Refractive indices at 589 nm with excitons for a set of crystals that contain nitrogen

This table summarizes refractive indices at 589 nm with excitons of 11 crystals that contain nitrogen, as computed at the HSE06+BSE level with VASP. Before the present calculations, each structure was relaxed with r2SCAN. Unlike the other columns, the mean atomic mass comes from the formula alone.

```
crystal	structure	refractive index at 589 nm, with excitons	mean atomic mass (u)
Si2N2O	Cmc2_1	1.921	20.04
Si3GeN4O2	P1	1.956	24.49
CaAlNO	Pmc2_1	2.130	24.27
Ca2SiGeN4	I-4	2.351	29.61
AlN	rock salt	2.367	20.49
ScAl2Ga3N6	P-4m2	2.396	32.68
GaAlN2	P-4m2	2.400	31.18
HfGe5N8	I-4	2.427	46.69
Ba2SiGeN4	I-4	2.518	53.93
Sc2Ga3InN6	P-3m1	2.962	41.50
Zr2TiZn3N6	P31m	3.130	42.54
```

Where the mean atomic mass is higher, the refractive index at 589 nm with excitons is usually higher too. This does not hold for Si3GeN4O2 and AlN: Si3GeN4O2 has the higher mean atomic mass (24.49 u against 20.49 u), but its refractive index at 589 nm with excitons is lower (1.956 against 2.367). The 3 crystals that contain oxygen have a mean refractive index at 589 nm with excitons of 2.002, the others 2.569.